This entry records the net spin moment per atom, density of states near the Fermi level and degree of spin polarisation near the Fermi level of 7 crystals of three elements. The values came from PBE calculations run in VASP. Mean atomic mass was not a result of the runs. It was worked out from each formula.

| crystal | structure | net moment per atom (μB) | DOS within 0.2 eV of the Fermi level (states/eV per atom) | mean atomic mass (u) | degree of spin polarisation (%) |
|---|---|---|---|---|---|
| LaMnO3 | cubic perovskite | 0.726 | 0.236 | 48.4 | 25.21 |
| TiCrSe3 | R3c | 0.448 | 0.636 | 67.4 | 31.18 |
| MnAlNi | P6_3/mmc | 1.076 | 0.651 | 46.9 | 43.46 |
| Fe2Co3Pt3 | Pmmm | 1.516 | 0.896 | 109.2 | 55.61 |
| Mn3Co3Pt2 | P4mm | 2.061 | 0.962 | 91.5 | 36.96 |
| Mn2FeCo | P4/mmm | 1.769 | 0.980 | 56.2 | 79.78 |
| TaAlCo4 | F-43m | 0.115 | 1.277 | 73.9 | 3.00 |

Crystals with a higher degree of spin polarisation near the Fermi level mostly had a larger net spin moment per atom as well. One case ran the other way: Fe2Co3Pt3, with the higher degree of spin polarisation near the Fermi level (55.61 % against 36.96 % for Mn3Co3Pt2), had a net spin moment per atom of 1.516 μB, smaller than the 2.061 μB of Mn3Co3Pt2. Mn2FeCo came out with the highest degree of spin polarisation near the Fermi level (79.78 %), while TaAlCo4 had the lowest degree of spin polarisation near the Fermi level (3.00 %).